### Films that contain silicon compared by electron affinity and mean nearest-neighbour distance

Below are the electron affinity and mean nearest-neighbour distance of 13 films that contain silicon. They come from PBEsol calculations in GPAW.

```
crystal	crystal structure	film	electron affinity (eV)	mean nearest-neighbour distance (Å)
SnSiO4(010)	Cmmm	12.9 Å	5.792	1.853
Si2GeC(11-20)	P3m1	3.5 Å	4.474	1.922
Si3Ge2C(100)	I-4m2	3.6 Å	4.230	2.087
Si2P2S(010)	Cmc2_1	6.3 Å	4.230	2.208
CoIrSi2(100)	P2_1	4.6 Å	4.741	2.329
TiSiO4(010)	Cmmm	12.6 Å	6.608	1.812
Ca4SiGe(101)	P4/mmm	12.3 Å	2.232	3.072
HfSiO4(010)	Cmmm	6.5 Å	5.278	1.836
Si2C(110)	Imma	6.4 Å	4.913	1.806
CaSiGe(11-20)	R3m	9.7 Å	3.128	2.604
SiGeO4(001)	P-42_1m	16.7 Å	5.440	1.804
SiC(10-10)	NiAs type	5.0 Å	5.773	1.972
Si3GeC2(110)	C222_1	13.6 Å	4.248	2.003
```

The mean nearest-neighbour distance largely runs against the electron affinity. Crystals with a larger electron affinity mostly show a smaller mean nearest-neighbour distance. Compare SnSiO4(010) with Si2C(110). The electron affinity of SnSiO4(010) is larger, at 5.792 eV against 4.913 eV. But its mean nearest-neighbour distance is larger, at 1.853 Å against 1.806 Å. Ca4SiGe(101) has the largest mean nearest-neighbour distance, 3.072 Å. SiGeO4(001) has the smallest mean nearest-neighbour distance, 1.804 Å.